## Calculated change in volume per atom and distance to the site's neighbours of point defects in crystals that contain nitrogen

The change in volume per atom and distance to the site's neighbours of 12 point defects in crystals that contain nitrogen follow, all computed in SevenNet with SevenNet-l3i5.

\begin{tabular}{lrrrr}
\hline
crystal & crystal structure & defect & change in volume (\%) & mean distance to neighbours (Å) \\
\hline
NaCNO & R3m & P-doped, cell of 32 atoms & 4.05 & 1.592 \\
Al2GaB2N5 & R3m & 25\% Si & 14.55 & 1.775 \\
MgSiN2 & Pna2\_1 & F-doped, cell of 32 atoms & 2.25 & 1.878 \\
Si2N2O & Cmc2\_1 & Ga-doped, cell of 30 atoms & 2.38 & 1.882 \\
GaAlN2 & P-4m2 & Zn-doped, cell of 32 atoms & 1.02 & 2.034 \\
Ti2N & rutile & 6.25\% V & -0.82 & 2.050 \\
TiNb3N4 & P-6m2 & Hf-doped, cell of 32 atoms & 0.86 & 2.238 \\
Sc7InN8 & P2/m & 7.14\% Zr & 0.59 & 2.265 \\
Ti3CN2 & P-3m1 & S-doped, cell of 24 atoms & 3.51 & 2.300 \\
Zr2Hf3N5 & R-3m & O-doped, cell of 30 atoms & 0.24 & 2.322 \\
Zr3Si3N8 & R3 & Ge-doped, cell of 28 atoms & 2.93 & 2.378 \\
GaN & wurtzite & 12.5\% Cl & 11.70 & 2.396 \\
\hline
\end{tabular}

Of all entries, Al2GaB2N5 with 25% Si has the largest change in volume per atom, 14.55 %, and Ti2N with 6.25% V the smallest, −0.82 %. In this set, distances to the site's neighbours do not follow changes in volume per atom in any clear way. Of the crystals listed, 3 contain gallium. Their mean change in volume per atom is 9.09 %, that of the others 1.78 %.